# Calculated density of states near the Fermi level and work function of films that contain silicon

The table below gives the calculated density of states near the Fermi level and work function of 16 films that contain silicon, obtained with PBEsol in SIESTA. The geometries used here come from an earlier relaxation with PBE.

```
crystal             crystal structure    film  DOS within 0.2 eV of the Fermi level (states/eV per atom)  work function (eV)
Ba3Al3SiGe2(10-10)                R32   8.7 Å                                                       0.58                 2.8
TiMoSi4(110)                     F222   8.2 Å                                                       0.50                 4.1
Pd2SiGe(100)                     Pmma   9.8 Å                                                       0.24                 4.7
TaNiSi2(100)                   Pmn2_1   4.1 Å                                                       0.56                 4.3
NbSi2(100)                     I4/mmm   6.6 Å                                                       0.49                 4.2
MoSiGe(010)                      Cmmm  12.1 Å                                                       0.41                 4.4
SiC(10-10)                  NiAs type   7.5 Å                                                       0.44                 6.0
TiSi2(001)                       Fddd   6.4 Å                                                       0.92                 3.7
TiNiSi(001)                    P4/nmm  12.4 Å                                                       0.56                 3.3
CoSi2(111)                   fluorite  18.6 Å                                                       0.49                 5.1
NiPdSi(110)              half-Heusler   3.9 Å                                                       0.48                 4.9
NiSi(001)                       P2_13   6.8 Å                                                       0.39                 4.6
LaNi2SiSn(100)                   I4mm   4.3 Å                                                       0.69                 3.5
LaRhSi3(100)                     I4mm   8.6 Å                                                       0.46                 3.8
ZrSi(100)                        Pnma   7.0 Å                                                       0.54                 2.4
PdPtSiGe(100)                  Pmn2_1   5.4 Å                                                       0.44                 4.6
```

Crystals with a higher density of states near the Fermi level tend to have a smaller work function. Not every pair fits. CoSi2(111) has a density of states near the Fermi level of 0.49 states/eV per atom and MoSiGe(010) one of 0.41 states/eV per atom, yet the work function of CoSi2(111) (5.1 eV) is larger than that of MoSiGe(010) (4.4 eV). TiSi2(001) and ZrSi(100) are a further exception: TiSi2(001) has the higher density of states near the Fermi level (0.92 states/eV per atom against 0.54 states/eV per atom), yet its work function is larger (3.7 eV against 2.4 eV). The work function ranges from 2.4 eV for ZrSi(100) to 6.0 eV for SiC(10-10).